### Fermi velocity and density of states near the Fermi level results for crystals that contain oxygen

Calculations with WC in FLEUR MaX-R8.1 were carried out for 10 crystals that contain oxygen. The table lists the resulting Fermi velocity and density of states near the Fermi level. The geometries used were taken from prior relaxations with PBE. Unlike the other columns, the mean atomic mass came directly from the composition.

```
crystal  structure  mean Fermi velocity (×10⁵ m/s)  DOS within 0.2 eV of the Fermi level (states/eV per atom)  mean atomic mass (u)
InCuO2        P4mm                           4.982                                                       0.35                 52.59
MgFeO2        R-3m                           1.963                                                       0.44                 28.04
AgO       P4_2/mmc                           3.555                                                       0.45                 61.93
MnO      rock salt                           3.596                                                       0.47                 35.47
CuO       P4_2/mmc                           2.939                                                       0.56                 39.77
LiCoO2      P4/mmm                           3.130                                                       0.64                 24.47
CoNiO2        R-3m                           1.307                                                       0.67                 37.41
LiNiO2      P4/mmm                           3.399                                                       0.73                 24.41
MnCoO2        R-3m                           0.935                                                       0.96                 36.47
NdO       P6_3/mmc                           0.336                                                       5.82                 80.12
```

The density of states near the Fermi level was highest for NdO (5.82 states/eV per atom) and lowest for InCuO2 (0.35 states/eV per atom). Crystals with a higher density of states near the Fermi level generally had a lower Fermi velocity. Against the tendency, LiNiO2 shows a higher density of states near the Fermi level than MgFeO2 (0.73 states/eV per atom vs. 0.44 states/eV per atom), while its Fermi velocity is higher (3.399 ×10⁵ m/s vs. 1.963 ×10⁵ m/s).